A table of minimum direct gap and electron affinity for films that contain selenium

Each row of the table is one of 12 films that contain selenium, and the columns give the minimum direct gap and electron affinity. These numbers were not measured but calculated, with RPBE in GPAW 26.7.0. Before these calculations, the crystal structures had been relaxed with PBE.

| crystal | crystal structure | film | minimum direct gap (eV) | electron affinity (eV) |
|---|---|---|---|---|
| ZrSnSe4(110) | Imma | 10.9 Å | 0.6 | 5.067 |
| HgSe(110) | zinc blende | 11.1 Å | 0.4 | 4.793 |
| ZnCdSe2(11-20) | R3m | 16.8 Å | 1.3 | 4.293 |
| HgCdSe2(11-20) | P3m1 | 6.6 Å | 1.4 | 4.211 |
| InCuSeS(11-20) | R3m | 8.0 Å | 0.4 | 4.080 |
| Ge3TeSeS(010) | Cm | 4.0 Å | 1.2 | 3.814 |
| Ge2Sn2Te3Se(010) | Cm | 4.3 Å | 0.9 | 3.571 |
| Pb2TeSe(11-20) | R-3m | 9.0 Å | 1.1 | 3.386 |
| Pb2SeS(11-20) | R-3m | 8.6 Å | 1.4 | 3.288 |
| Zn2SeS(11-20) | P3m1 | 3.9 Å | 3.0 | 3.116 |
| ZnBeSe2(11-20) | P3m1 | 7.7 Å | 2.8 | 3.019 |
| Cs3Na6B3Se2O7(100) | – | 9 Å, Se at the surface | 1.9 | 1.529 |

If we pick out the 3 crystals that contain zinc, their mean minimum direct gap comes to 2.4 eV. The others have a mean minimum direct gap of 1.0 eV. There is a tendency in the table: where the minimum direct gap is larger, the electron affinity is usually smaller. It is a tendency, not a strict law, so some crystals may not follow it. We can see an exception when we compare HgCdSe2(11-20) with Pb2TeSe(11-20). HgCdSe2(11-20) has the larger minimum direct gap (1.4 eV against 1.1 eV), and yet its electron affinity of 4.211 eV is larger than the 3.386 eV of Pb2TeSe(11-20).